# Computed ionisation energy and minimum direct gap across films that contain aluminium

This section collects ionisation energy and minimum direct gap for 10 films that contain aluminium. The values are results of HSE06 calculations carried out with the unnamed plane-wave code. Before these calculations, all structures were relaxed with r2SCAN.

| crystal | crystal structure | film | ionisation energy (eV) | minimum direct gap (eV) |
|---|---|---|---|---|
| AlN(110) | zinc blende | 13.9 Å | 6.335 | 4.10 |
| GaAlN2(11-20) | R3m | 6.3 Å | 6.387 | 3.36 |
| AlP(10-10) | wurtzite | 6.7 Å | 6.255 | 2.96 |
| Al3GaP2N2(11-20) | P3m1 | 5.2 Å | 5.908 | 2.32 |
| AlInP2(11-20) | R3m | 9.9 Å | 5.864 | 2.03 |
| Al2CuAsSe2(100) | I-4m2 | 3.9 Å | 5.394 | 1.82 |
| Al3InBAs5(11-20) | R3m | 7.9 Å | 5.536 | 1.76 |
| AlGaIn3Sb5(11-20) | R3m | 9.0 Å | 4.981 | 1.48 |
| BaAlGeF(101) | P4/nmm | 3.9 Å | 3.579 | 1.30 |
| AlGa2In2Sb5(11-20) | R3m | 6.8 Å | 5.014 | 0.96 |

The minimum direct gap ranges from 0.96 eV for AlGa2In2Sb5(11-20) to 4.10 eV for AlN(110). When the crystals are compared pairwise, the one with the higher ionisation energy mostly has the larger minimum direct gap too. An exception is found in GaAlN2(11-20) and AlN(110). The ionisation energy is 6.387 eV for GaAlN2(11-20) and 6.335 eV for AlN(110), so GaAlN2(11-20) has the higher ionisation energy, while its minimum direct gap, 3.36 eV, is smaller than that of AlN(110), 4.10 eV. The mean minimum direct gap is 1.76 eV for the crystals outside the group of 3 that contain nitrogen, and 3.26 eV within that group.